We report here the gap between filled and empty levels, change in volume per atom and distance to the site's neighbours of 8 molybdenum-doped crystals, as calculated at the PBE level in Quantum ESPRESSO.

| crystal | crystal structure | defect | gap between filled and empty levels (eV) | change in volume (%) | mean distance to neighbours (Å) |
|---|---|---|---|---|---|
| Ba3SrNb2O9 | P-3m1 | Mo-doped, cell of 30 atoms | 0.000 | -0.896 | 1.89 |
| HfWO5 | Pmma | Mo-doped, cell of 28 atoms | 0.080 | -0.254 | 1.91 |
| TaNbO5 | Pm | Mo-doped, cell of 28 atoms | 0.081 | -0.388 | 1.97 |
| LaTaO4 | P2_1/c | Mo-doped, cell of 24 atoms | 0.206 | -0.397 | 1.99 |
| LuScTa2O8 | P2 | Mo-doped, cell of 24 atoms | 0.356 | -0.513 | 2.00 |
| NbBiO4 | P2/c | Mo-doped, cell of 24 atoms | 0.127 | -0.532 | 2.01 |
| TaNO | P2_1/c | Mo-doped, cell of 24 atoms | 0.000 | -0.537 | 2.09 |
| VO | R-3m | Mo-doped, cell of 32 atoms | 0.000 | 0.526 | 2.21 |

We find no evident correlation between the distance to the site's neighbours and the change in volume per atom across these crystals.